### Films with (11-20) faces that contain silver compared by work function and surface energy

The table lists the work function and surface energy of 14 films with (11-20) faces that contain silver, calculated with PBEsol in VASP 6.6.1.

```
crystal            crystal structure    film  work function (eV)  surface energy (J/m²)
AlCuAg2(11-20)                  P3m1   4.2 Å               4.502                  1.364
CoAg(11-20)                  WC type   5.3 Å               4.388                  1.355
Ag3Pd(11-20)                   P-6m2   7.0 Å               4.462                  1.348
AlCu2Ag2(11-20)                  R3m   4.2 Å               4.527                  1.337
CoAgSi4(11-20)                  R-3m   3.8 Å               4.793                  1.295
CuAg(11-20)                     P3m1   6.9 Å               4.378                  1.248
AgAu(11-20)                     R-3m   5.7 Å               4.582                  1.192
Ag3Au(11-20)                    R-3m   5.7 Å               4.458                  1.190
Ag(11-20)                       R-3m   8.6 Å               4.272                  1.189
AlAg(11-20)                     R-3m   8.7 Å               4.447                  1.056
InAg2Au(11-20)                  P3m1   7.5 Å               4.331                  0.755
Li4InAg2Bi(11-20)                R3m  11.6 Å               3.821                  0.682
Li4AlCu2Ag(11-20)               R-3m   4.2 Å               2.940                  0.610
InAg(11-20)                  WC type   6.4 Å               4.005                  0.609
```

Crystals with a larger work function mostly have a higher surface energy as well. AgAu(11-20) runs against this tendency: its work function is larger than that of CoAg(11-20) (4.582 eV against 4.388 eV), yet its surface energy is lower (1.192 J/m² against 1.355 J/m²). Compare CoAgSi4(11-20) with AlCuAg2(11-20) as well. Here the larger work function belongs to CoAgSi4(11-20) (4.793 eV, while AlCuAg2(11-20) has 4.502 eV), and still CoAgSi4(11-20) shows a lower surface energy, namely 1.295 J/m² against 1.364 J/m². The work function ranges from 2.940 eV for Li4AlCu2Ag(11-20) to 4.793 eV for CoAgSi4(11-20).